Table of minimum optical phonon frequency, maximum zone-centre phonon frequency without LO shift, volume per atom and density: crystals of two elements

The table below lists the minimum optical phonon frequency, maximum zone-centre phonon frequency without LO shift, volume per atom and density of 8 crystals of two elements, calculated at the PW91 level with SIESTA 5.4.2.

| crystal | structure | min. optical phonon at Γ (cm⁻¹) | max. phonon at Γ, no LO shift (cm⁻¹) | volume per atom (Å³) | density (g/cm³) |
|---|---|---|---|---|---|
| IrO2 | Pa-3 | 183.6 | 678.4 | 9.9 | 12.491 |
| Ni3B | R-3c | 81.8 | 663.0 | 10.1 | 7.677 |
| CoCu | WC type | 96.4 | 248.5 | 11.4 | 8.903 |
| GaN | wurtzite | 132.8 | 652.5 | 11.9 | 5.857 |
| Al2Ni | I4/mmm | 200.6 | 450.1 | 13.4 | 4.638 |
| CrSi2 | fluorite | 249.8 | 301.5 | 15.7 | 3.816 |
| LuAl2 | cubic Laves | 111.8 | 428.4 | 19.3 | 6.567 |
| WSe3 | P6/mmm | -88.8 | 256.0 | 32.9 | 5.303 |

A larger volume per atom tends to go with a lower density, although not in every case. This does not hold for every pair. LuAl2 has the larger volume per atom (19.3 Å³ against 13.4 Å³ for Al2Ni), yet its density is higher: 6.567 g/cm³ against 4.638 g/cm³. The higher density of LuAl2 follows from its heavier atoms. Its mean atomic mass is 76.3 u, against 37.6 u for Al2Ni, which outweighs its larger volume per atom. PW91 usually gives volumes slightly larger than measured, and hence densities slightly too low. A negative figure in the phonon frequency column marks an imaginary frequency. It follows that the structure is not stable in its present form.